# Densities of states near the Fermi level of crystals of four elements

This table holds densities of states near the Fermi level for 7 crystals of four elements. The values come from PBE+SOC calculations run in FLEUR MaX-R8.1. The crystal structures had been relaxed with PBEsol before these calculations. The column for mean atomic mass is taken from the formula, not from the calculations.

| crystal | mean atomic mass (u) | DOS within 0.2 eV of the Fermi level (states/eV per atom) |
|---|---|---|
| Y2InPdSn4 | 109.24 | 0.48 |
| Y2InPdGe4 | 86.20 | 0.47 |
| HfTiCN | 63.09 | 0.29 |
| Y2InPdSi4 | 63.92 | 0.46 |
| HfTaCN | 96.36 | 0.32 |
| Y2InPdPb4 | 153.48 | 0.50 |
| ZrHfCO | 74.43 | 0.35 |

Crystals with a higher density of states near the Fermi level mostly have a higher mean atomic mass as well. The tendency does not hold for Y2InPdSi4 and HfTaCN. The density of states near the Fermi level of Y2InPdSi4 is higher, at 0.46 states/eV per atom against 0.32 states/eV per atom, but its mean atomic mass is lower: 63.92 u against 96.36 u. The density of states near the Fermi level ranges from 0.29 states/eV per atom for HfTiCN up to 0.50 states/eV per atom for Y2InPdPb4.